## Calculated volume per atom, formation energy and density of crystals of space group C2/m

Below are 7 crystals of space group C2/m with their volume per atom, formation energy and density. Every value comes from a PET-OMAD-S calculation in UPET 0.3.1.

| crystal | volume per atom (Å³) | formation energy (eV/atom) | density (g/cm³) |
|---|---|---|---|
| AgAuPd6Sn4 | 16.86 | -0.4492 | 11.637 |
| HfMo5N6 | 10.10 | -0.7713 | 10.169 |
| Sn5Te4Se | 29.99 | -0.3219 | 6.549 |
| YScInN3 | 12.73 | -1.2128 | 6.317 |
| TiTaAl6 | 15.57 | -0.3646 | 5.208 |
| Al3Ag | 16.19 | -0.0286 | 4.843 |
| Y2C3N6 | 12.50 | -0.8806 | 3.599 |

The formation energy and the volume per atom tend to rise together: a higher formation energy usually comes with a larger volume per atom. Compare HfMo5N6 with YScInN3: a higher formation energy for HfMo5N6 (-0.7713 eV/atom against -1.2128 eV/atom) comes with a smaller volume per atom (10.10 Å³ against 12.73 Å³). The largest volume per atom belongs to Sn5Te4Se (29.99 Å³), the smallest volume per atom to HfMo5N6 (10.10 Å³).